Point defects in crystals that contain tantalum: change in volume per atom and gap between filled and empty levels

The entries in the table are the change in volume per atom and gap between filled and empty levels of 10 point defects in crystals that contain tantalum, computed with r2SCAN+rVV10 in the unnamed plane-wave code.

```json
[
  {"crystal": "K3TaO8", "crystal structure": "I-42m", "defect": "Cs-doped, cell of 24 atoms", "change in volume (%)": 4.52, "gap between filled and empty levels (eV)": 4.0},
  {"crystal": "TaNO", "crystal structure": "P2_1/c", "defect": "4.17% P", "change in volume (%)": 1.64, "gap between filled and empty levels (eV)": 1.6},
  {"crystal": "TaAs", "crystal structure": "I4_1md", "defect": "Pb-doped, cell of 36 atoms", "change in volume (%)": 1.43, "gap between filled and empty levels (eV)": 0.0},
  {"crystal": "YTaO4", "crystal structure": "C2/c", "defect": "Ca-doped, cell of 24 atoms", "change in volume (%)": 0.61, "gap between filled and empty levels (eV)": 0.0},
  {"crystal": "LiTaO3", "crystal structure": "R3c", "defect": "Zn-doped, cell of 40 atoms", "change in volume (%)": 0.54, "gap between filled and empty levels (eV)": 0.5},
  {"crystal": "SrTaNO2", "crystal structure": "C2/m", "defect": "La-doped, cell of 40 atoms", "change in volume (%)": -0.16, "gap between filled and empty levels (eV)": 0.0},
  {"crystal": "Ta2O5", "crystal structure": "Pmmn", "defect": "6.25% Sb", "change in volume (%)": -0.19, "gap between filled and empty levels (eV)": 2.8},
  {"crystal": "Y3TaO7", "crystal structure": "Cmcm", "defect": "Mo-doped, cell of 44 atoms", "change in volume (%)": -0.35, "gap between filled and empty levels (eV)": 0.7},
  {"crystal": "ScTaO4", "crystal structure": "P2/c", "defect": "25% Ir", "change in volume (%)": -0.59, "gap between filled and empty levels (eV)": 0.2},
  {"crystal": "Ta3N5", "crystal structure": "Cmcm", "defect": "V-doped, cell of 48 atoms", "change in volume (%)": -0.76, "gap between filled and empty levels (eV)": 1.3}
]
```

If the crystals are sorted by gap between filled and empty levels, their change in volume per atom shows no clear pattern. The largest change in volume per atom in the table belongs to Cs-doped K3TaO8 (4.52 %), the smallest to V-doped Ta3N5 (−0.76 %).